Calculated minimum optical phonon frequency, Young's modulus and elastic constant C11 of crystals of two elements

We calculated the minimum optical phonon frequency, Young's modulus and elastic constant C11 of 7 crystals of two elements with PET-OMat-S, running UPET 0.3.1, and the values are set out in the table below.

```
crystal	structure	min. optical phonon at Γ (cm⁻¹)	Young's modulus (GPa)	C11 (GPa)
Co4Pt5	I4/mmm	72	217.85	309
NbCo3	Cu3Au type	177	276.73	291
TaNi	P4/nmm	136	186.99	260
GaRu3	Fm-3m	165	156.67	260
In2Co3	R-3m	71	95.55	162
Ta2In3	P4/m	52	93.51	153
Ti3Sn	Cu3Au type	141	72.44	102
```

Where the Young's modulus was higher, the elastic constant C11 was mostly higher too. An exception was found in NbCo3 and Co4Pt5. Although the Young's modulus was higher for NbCo3 (276.73 GPa) than for Co4Pt5 (217.85 GPa), the elastic constant C11 of NbCo3 was lower: 291 GPa against 309 GPa. The highest Young's modulus in the table was that of NbCo3, 276.73 GPa, and the lowest was that of Ti3Sn, 72.44 GPa.